Calculated effective electron mass and band gap for crystals of space group R3c

For 6 crystals of space group R3c, the table gives the effective electron mass and band gap as calculated with PBE in FLEUR.

| crystal | electron mass (mₑ) | band gap (eV) |
|---|---|---|
| ZnSnO3 | 0.17 | 1.078 |
| AlInO3 | 0.27 | 2.290 |
| ScInO3 | 0.39 | 2.714 |
| MgSiO3 | 0.43 | 5.065 |
| YGaO3 | 0.44 | 3.423 |
| ZrZnO3 | 0.48 | 3.621 |

- MgSiO3 has the largest band gap in the table, 5.065 eV, and ZnSnO3 has the smallest band gap, 1.078 eV.
- Where the band gap is larger, the effective electron mass tends to be larger too.
- Compare MgSiO3 and YGaO3. The band gap of MgSiO3 is larger, 5.065 eV against 3.423 eV, but its effective electron mass is smaller: 0.43 mₑ against 0.44 mₑ.

PBE usually gives band gaps that are smaller than the measured values.